## Numerical experiment: maximum gap near the Fermi level, change in volume per atom and distance to the site's neighbours of point defects in crystals that contain aluminium

The following table gives the maximum gap near the Fermi level, change in volume per atom and distance to the site's neighbours of 16 point defects in crystals that contain aluminium. The values are results of PBEsol calculations carried out in the unnamed plane-wave code.

```
crystal       crystal structure                                                             defect  max. gap near the Fermi level (eV)  change in volume (%)  mean distance to neighbours (Å)
Sc2AlInO6                    R3                                         Si-doped, cell of 40 atoms                                 3.3                  0.58                           1.8333
Al2O3                      R-3c                                         Co-doped, cell of 70 atoms                                 2.8                 -0.05                           1.9197
Sr2NbAlO6                 Fm-3m                                         Ga-doped, cell of 40 atoms                                 3.2                  0.92                           1.9556
TiAl2O5                    Cmcm                                         Sn-doped, cell of 48 atoms                                 3.2                  2.51                           2.0421
AlAgO2                 P6_3/mmc                                                           5.56% As                                 0.9                  1.49                           2.0860
Al4C3                      R-3m                                         Tl-doped, cell of 49 atoms                                 1.4                  1.82                           2.0881
AlBiO3                      R3c                                         Ti-doped, cell of 40 atoms                                 2.5                 -1.38                           2.1564
AlN                    wurtzite                   4.17% Pb, +1% biaxial strain in the (0001) plane                                 2.2                  1.73                           2.2427
AlGaIn2P4                    Cm  Zn-doped, −2% biaxial strain in the (001) plane, cell of 32 atoms                                 1.3                  0.13                           2.3434
AlGa7As8                     Pm                                         Ge-doped, cell of 32 atoms                                 0.5                  0.08                           2.4174
Al7GaP8                      Pm                                          S-doped, cell of 32 atoms                                 1.7                 -0.05                           2.4214
AlCuSe2                   I-42d                                         Zn-doped, cell of 40 atoms                                 0.8                  1.63                           2.4678
Al4GaInAs2P4                 C2                                         Ge-doped, cell of 36 atoms                                 1.0                  0.22                           2.4775
Al2Ru                      Fddd                                                           6.25% Si                                 0.3                 -0.44                           2.6078
BaLaAlS4                 P2_1/m                                         Sc-doped, cell of 28 atoms                                 1.6                 -1.54                           2.6665
Al3GaSb2AsP                  Pm                                         Te-doped, cell of 32 atoms                                 0.7                  0.45                           2.7337
```

On the whole, the distance to the site's neighbours is smaller where the maximum gap near the Fermi level is larger. The tendency fails for S-doped Al7GaP8 relative to AlAgO2 with 5.56% As: the maximum gap near the Fermi level is larger for S-doped Al7GaP8 (1.7 eV, as against 0.9 eV), whereas the distance to the site's neighbours is larger (2.4214 Å, as against 2.0860 Å). Another exception is found for Sc-doped BaLaAlS4 and Ge-doped AlGa7As8. The maximum gap near the Fermi level of Sc-doped BaLaAlS4 (1.6 eV) is larger than that of Ge-doped AlGa7As8 (0.5 eV), whereas the distance to the site's neighbours of Sc-doped BaLaAlS4, at 2.6665 Å, is larger than the 2.4174 Å obtained for Ge-doped AlGa7As8. The 6 crystals that contain oxygen have a mean maximum gap near the Fermi level of 2.6 eV, the remainder one of 1.1 eV.